Listed below are 14 crystals that contain silicon together with their degree of spin polarisation near the Fermi level and maximum atomic spin moment. All values were calculated with r2SCAN using VASP. The crystal structures had been relaxed with PBEsol before these calculations.

| crystal | degree of spin polarisation (%) | max. spin moment of an atom (μB) |
|---|---|---|
| CrCo2Si (Heusler) | 99.95 | 2.2 |
| FeSiPb (Ima2) | 15.11 | 2.0 |
| Co5PdSiGe2 (Amm2) | 45.77 | 1.4 |
| Co2PdPt3Si3 (Amm2) | 50.39 | 1.5 |
| Nb3Co3SiGe2 (P-62m) | 13.64 | 0.7 |
| NdAu2Si2 (I4/mmm) | 60.15 | 2.8 |
| FeCo3Si2 (C2/m) | 36.39 | 2.9 |
| CrFeSiGe (P2_1) | 29.66 | 1.9 |
| Fe3Si (Fm-3m) | 34.71 | 2.6 |
| Co5Si3Ge2 (P4/mmm) | 12.75 | 0.9 |
| GdYSi4 (I-4m2) | 0.09 | 6.8 |
| GdScSi4 (I-4m2) | 2.61 | 6.8 |
| SrFeSiO2 (P4/mmm) | 8.98 | 2.9 |
| MnCo2Si (Heusler) | 99.34 | 3.2 |

For CrCo2Si, a degree of spin polarisation near the Fermi level of 99.95 % is calculated, which is the highest in the table. The lowest degree of spin polarisation near the Fermi level is that of GdYSi4, 0.09 %. When the degree of spin polarisation near the Fermi level and the maximum atomic spin moment are compared across the table, no consistent relation is found. A mean degree of spin polarisation near the Fermi level of 51.18 % is found for the 7 crystals that contain cobalt, compared with 21.62 % for the rest. It should be kept in mind that some of these crystals exist only on paper. Calculations of this kind do not establish whether they can be made.